**Results on mean nearest-neighbour distance and density for crystals of space group Imm2**

The table below lists the mean nearest-neighbour distance and density of 14 crystals of space group Imm2, as calculated with PBEsol in Quantum ESPRESSO. The mean atomic mass is given by the composition and is therefore independent of the calculations reported here.

<table>
<tr><th>crystal</th><th>mean nearest-neighbour distance (Å)</th><th>mean atomic mass (u)</th><th>density (g/cm³)</th></tr>
<tr><td>Cu4Au3</td><td>2.580</td><td>120.7</td><td>14.49</td></tr>
<tr><td>GaIn2AsN2</td><td>2.106</td><td>67.0</td><td>6.42</td></tr>
<tr><td>Ga6InSb7</td><td>2.654</td><td>99.0</td><td>5.61</td></tr>
<tr><td>Ca6SiGeO2</td><td>2.487</td><td>37.3</td><td>3.05</td></tr>
<tr><td>AlB2N3</td><td>1.614</td><td>15.1</td><td>3.46</td></tr>
<tr><td>In3AsPN</td><td>2.395</td><td>77.4</td><td>5.74</td></tr>
<tr><td>GaB2P3</td><td>2.025</td><td>30.7</td><td>3.65</td></tr>
<tr><td>Ru3Mo</td><td>2.645</td><td>99.8</td><td>12.04</td></tr>
<tr><td>GaB2As3</td><td>2.133</td><td>52.7</td><td>5.38</td></tr>
<tr><td>ZrHfVN3</td><td>1.995</td><td>60.4</td><td>9.17</td></tr>
<tr><td>ZnBe6CdO8</td><td>1.668</td><td>22.5</td><td>4.21</td></tr>
<tr><td>CoRu3</td><td>2.561</td><td>90.5</td><td>11.95</td></tr>
<tr><td>GaB2Sb3</td><td>2.325</td><td>76.1</td><td>6.05</td></tr>
<tr><td>Sc3AlInN5</td><td>2.161</td><td>34.7</td><td>5.28</td></tr>
</table>

- The table shows a tendency for mean nearest-neighbour distance and mean atomic mass to increase together, though not without exceptions.
- Ca6SiGeO2 and GaIn2AsN2 form an exception: the larger mean nearest-neighbour distance belongs to Ca6SiGeO2 (2.487 Å, compared with 2.106 Å), whereas its mean atomic mass (37.3 u) is lower than that of GaIn2AsN2 (67.0 u).
- Along GaB2P3 2.025 Å, GaB2As3 2.133 Å, GaB2Sb3 2.325 Å, where a single element descends its group, each step brings an increase in the mean nearest-neighbour distance.